## Calculated electron affinity and minimum direct gap for films that contain oxygen

Calculations with PBE in VASP provide the electron affinity and minimum direct gap of 7 films that contain oxygen, which are given in the table below. The calculations use structures that had previously been relaxed with PBEsol.

\begin{tabular}{lrrrr}
\hline
crystal & crystal structure & film & electron affinity (eV) & minimum direct gap (eV) \\
\hline
MgO2(11-20) & R-3m & 7.9 Å & 2.2 & 2.33 \\
GeSnO4(010) & Cmmm & 13.1 Å & 6.4 & 1.05 \\
PbSO3(010) & P2\_1/m & 10.6 Å & 3.0 & 3.15 \\
Bi2O3(001) & Pccn & 11.2 Å & 3.8 & 1.73 \\
In2O3(0001) & R-3c & 4.8 Å & 4.3 & 1.25 \\
LaNbO4(001) & I4\_1/a & 8.6 Å & 2.9 & 3.98 \\
Mg2CdO3(110) & I4/mmm & 6.7 Å & 3.1 & 2.24 \\
\hline
\end{tabular}

As the minimum direct gap increases, the electron affinity mostly decreases. PbSO3(010) and MgO2(11-20) form an exception: with minimum direct gap values of 3.15 eV and 2.33 eV, the electron affinity of PbSO3(010) (3.0 eV) is larger than that of MgO2(11-20) (2.2 eV). The largest minimum direct gap is found for LaNbO4(001) and the smallest for GeSnO4(010).